The lattice parameter c, minimum direct gap, formation energy and volume per atom shown here for 6 crystals of space group I-42m that contain oxygen come from PBE calculations run in ABINIT.

| crystal | c (Å) | minimum direct gap (eV) | formation energy (eV/atom) | volume per atom (Å³) |
|---|---|---|---|---|
| Zr2HfTiO8 | 10.525 | 3.6 | -3.2903 | 11.2 |
| CaTiAl2O6 | 7.262 | 1.6 | -2.8109 | 9.7 |
| SrTiAl2O6 | 7.337 | 1.7 | -2.7771 | 10.1 |
| CaTi2PbO6 | 7.921 | 2.0 | -2.6838 | 12.0 |
| BaTiAl2O6 | 7.355 | 1.8 | -2.6597 | 10.9 |
| TiAl2PbO6 | 7.372 | 1.5 | -2.3229 | 10.4 |

The largest volume per atom in the table belongs to CaTi2PbO6, at 12.0 Å³, and the smallest volume per atom belongs to CaTiAl2O6, at 9.7 Å³. The volume per atom and the lattice parameter c mostly move together, so a larger volume per atom usually means a larger lattice parameter c. CaTi2PbO6 doesn't follow this tendency: its volume per atom is larger than that of Zr2HfTiO8 (12.0 Å³ against 11.2 Å³), yet its lattice parameter c is smaller (7.921 Å against 10.525 Å). The series CaTiAl2O6 9.7 Å³, SrTiAl2O6 10.1 Å³, BaTiAl2O6 10.9 Å³ swaps one element for the next one down its group, and each time the volume per atom goes up.